## Results for films with (11-20) faces: work function, mean nearest-neighbour distance and band gap

Below are 12 films with (11-20) faces. Their work function, mean nearest-neighbour distance and band gap come from PBEsol calculations run in VASP 6.6.1.

| crystal | crystal structure | film | work function (eV) | mean nearest-neighbour distance (Å) | band gap (eV) |
|---|---|---|---|---|---|
| Si3C(11-20) | P3m1 | 5.1 Å | 5.1 | 1.946 | 0.00 |
| Ag(11-20) | R-3m | 4.3 Å | 4.4 | 2.765 | 0.00 |
| LaHg2(11-20) | – | 8 Å, Hg at the surface | 3.9 | 3.062 | 0.00 |
| CoPd(11-20) | WC type | 5.3 Å | 4.7 | 2.397 | 0.00 |
| YB2(11-20) | P6/mmm | 6.5 Å | 2.8 | 1.937 | 0.00 |
| TaNbCN(11-20) | R3m | 4.7 Å | 4.2 | 2.130 | 0.00 |
| Y(11-20) | hcp | 5.4 Å | 2.9 | 3.363 | 0.00 |
| NbSi3C4(11-20) | R3m | 7.8 Å | 4.4 | 1.861 | 0.00 |
| PdIr(11-20) | R-3m | 5.4 Å | 5.2 | 2.554 | 0.00 |
| AlCu(11-20) | R-3m | 8.2 Å | 4.5 | 2.537 | 0.00 |
| InCuAg2(11-20) | P3m1 | 6.0 Å | 4.3 | 2.621 | 0.00 |
| Ag2F(11-20) | CdI2 type | 4.4 Å | 4.5 | 2.392 | 0.00 |

Knowing the work function of a crystal in this set says little about its mean nearest-neighbour distance. The mean nearest-neighbour distance is largest for Y(11-20) (3.363 Å) and smallest for NbSi3C4(11-20) (1.861 Å).